The density of states near the Fermi level, maximum shift of a host atom and outward shift of the neighbours of point defects in crystals that contain molybdenum

For this report I calculated the density of states near the Fermi level, maximum shift of a host atom and outward shift of the neighbours of 6 point defects in crystals that contain molybdenum, using PBE+D3(BJ) in GPAW 26.7.0, and the results are gathered in the table below.

```
crystal     crystal structure                                               defect  DOS within 0.4 eV of the Fermi level (states/eV per atom)  max. shift of a host atom (Å)  mean outward shift of neighbours (Å)
NbMoS4                  P-6m2                         Nb vacancy, cell of 23 atoms                                                       0.28                           0.06                                  0.03
VMoS4                   P-6m2                   Mo-on-V antisite, cell of 24 atoms                                                       0.32                           0.04                                  0.04
Ta2Mo2Se7S               P3m1  Ta vacancy (next to 3 S and 3 Se), cell of 35 atoms                                                       0.32                           1.85                                  0.60
ZrMo3S8                  Pmm2           Mo vacancy (site 1 of 3), cell of 23 atoms                                                       0.48                           0.63                                  0.09
TaMoS4                  P-6m2                  Mo-on-Ta antisite, cell of 24 atoms                                                       0.28                           0.03                                 −0.03
TaMoSe2S2                P3m1                   S-on-Ta antisite, cell of 24 atoms                                                       0.15                           0.26                                  0.10
```

Of the crystals in the table, the Ta vacancy in Ta2Mo2Se7S has the largest maximum shift of a host atom (1.85 Å) and the Mo-on-Ta antisite in TaMoS4 has the smallest maximum shift of a host atom (0.03 Å). The data suggest that the outward shift of the neighbours tends to increase with the maximum shift of a host atom, even if not every crystal follows this. The Nb vacancy in NbMoS4 goes against this. Its maximum shift of a host atom is larger than that of the Mo-on-V antisite in VMoS4 (0.06 Å against 0.04 Å), yet its outward shift of the neighbours is smaller (0.03 Å against 0.04 Å).